Listed here are 8 crystals of space group R-3m that contain fluorine together with their mean nearest-neighbour distance, lattice parameter c and elastic constant C11. The calculations used LDA as implemented in VASP.

| crystal | mean nearest-neighbour distance (Å) | c (Å) | C11 (GPa) |
|---|---|---|---|
| AgBiF4 | 2.32 | 18.567 | 150 |
| NaInF4 | 2.15 | 17.695 | 142 |
| NaAsF4 | 2.13 | 17.349 | 129 |
| NaBiF4 | 2.31 | 18.208 | 128 |
| NaSbF4 | 2.25 | 17.888 | 127 |
| NaTlF4 | 2.20 | 17.610 | 125 |
| LiBiF4 | 2.15 | 16.570 | 124 |
| NaPF4 | 2.05 | 16.578 | 107 |

Crystals with a larger lattice parameter c mostly have a higher elastic constant C11 as well. Compare NaBiF4 with NaInF4. NaBiF4 has the larger lattice parameter c, 18.208 Å against 17.695 Å, and still its elastic constant C11 of 128 GPa is lower than the 142 GPa of NaInF4. Another case runs against the tendency. The lattice parameter c of NaSbF4 (17.888 Å) is larger than that of NaAsF4 (17.349 Å), whereas the elastic constant C11 of NaSbF4 (127 GPa) is lower than the elastic constant C11 of NaAsF4 (129 GPa). The series NaPF4 107 GPa, NaAsF4 129 GPa, NaSbF4 127 GPa, NaBiF4 128 GPa replaces one element by the next one down its group. The elastic constant C11 goes up at some steps and down at others.